**Crystals that contain tantalum compared by density and volume per atom**

For 12 crystals that contain tantalum, the density and volume per atom listed here come from calculations with r2SCAN+D3(BJ), carried out in VASP. The mean atomic mass listed in the table is not a result of the calculations. It follows directly from the chemical formula.

| crystal | structure | mean atomic mass (u) | density (g/cm³) | volume per atom (Å³) |
|---|---|---|---|---|
| TaW2MoSe8 | Pmm2 | 106.36 | 8.5 | 20.87 |
| TaNb3S8 | P-6m2 | 59.68 | 5.1 | 19.52 |
| TaWMo2S8 | Imm2 | 67.76 | 6.2 | 18.22 |
| Ta4Se5S3 | Cm | 101.24 | 7.9 | 21.30 |
| TaNb3Se8 | Imm2 | 90.95 | 6.8 | 22.26 |
| TaNbSb2C4 | P3m1 | 70.68 | 6.4 | 18.38 |
| Ta3MoSeS7 | P3m1 | 78.52 | 6.7 | 19.42 |
| TaSeS | R-3m | 97.33 | 7.7 | 20.90 |
| TaSnS4 | P-3m1 | 71.32 | 5.6 | 21.00 |
| Ta3NbSe8 | Imm2 | 105.63 | 7.9 | 22.28 |
| Ta2W2TeSe7 | Cm | 117.50 | 8.9 | 21.95 |
| Ta3NbSe8 | R3m | 105.63 | 7.9 | 22.14 |

TaNb3S8 has the lowest density in the table (5.1 g/cm³), and Ta2W2TeSe7 the highest (8.9 g/cm³). Broadly speaking, a higher density goes hand in hand with a higher mean atomic mass in this table. The comparison between TaWMo2S8 and TaSnS4 breaks the pattern. The density is 6.2 g/cm³ for TaWMo2S8 and 5.6 g/cm³ for TaSnS4, but the mean atomic mass of TaWMo2S8, 67.76 u, is lower than the 71.32 u found for TaSnS4. Why is TaSnS4 less dense than TaWMo2S8 when its atoms are heavier? Because they are packed less tightly, at 21.00 Å³ per atom against 18.22 Å³, and the extra space outweighs the extra mass. Taken as a group, the 8 crystals that contain selenium reach an average density of 7.8 g/cm³, whereas the rest average 5.8 g/cm³.